# Band gap and effective electron mass of crystals that contain chlorine

For 8 crystals that contain chlorine, the band gap and effective electron mass were calculated with TPSS, using Quantum ESPRESSO 7.5, and are listed in the table. These calculations start from structures that had already been relaxed with PBEsol. The mean atomic mass comes from the formula of each crystal rather than from the calculations.

| crystal | structure | band gap (eV) | mean atomic mass (u) | electron mass (mₑ) |
|---|---|---|---|---|
| BaClF | P4/nmm | 5.650 | 64 | 0.546 |
| K3BrCl2 | P-3m1 | 5.122 | 45 | 0.428 |
| Rb3BrCl2 | P-3m1 | 5.058 | 68 | 0.415 |
| Cs3BrCl2 | P-3m1 | 5.207 | 92 | 0.404 |
| Na3BrCl2 | P-3m1 | 4.650 | 37 | 0.374 |
| CsKCd2Cl6 | Fm-3m | 2.160 | 61 | 0.260 |
| ZrPCl | P-4m2 | 0.564 | 53 | 0.254 |
| CuCl | wurtzite | 0.865 | 49 | 0.253 |

As a rule, the band gap is larger where the effective electron mass is larger, though the trend is not strict. Compare K3BrCl2 with Cs3BrCl2: the effective electron mass is 0.428 mₑ for K3BrCl2 and 0.404 mₑ for Cs3BrCl2, so K3BrCl2 has the larger effective electron mass. Its band gap, however, is smaller, 5.122 eV against 5.207 eV. Consider Na3BrCl2 0.374 mₑ, K3BrCl2 0.428 mₑ, Rb3BrCl2 0.415 mₑ, Cs3BrCl2 0.404 mₑ. A single element moves down its group, yet the effective electron mass does not change in one direction only.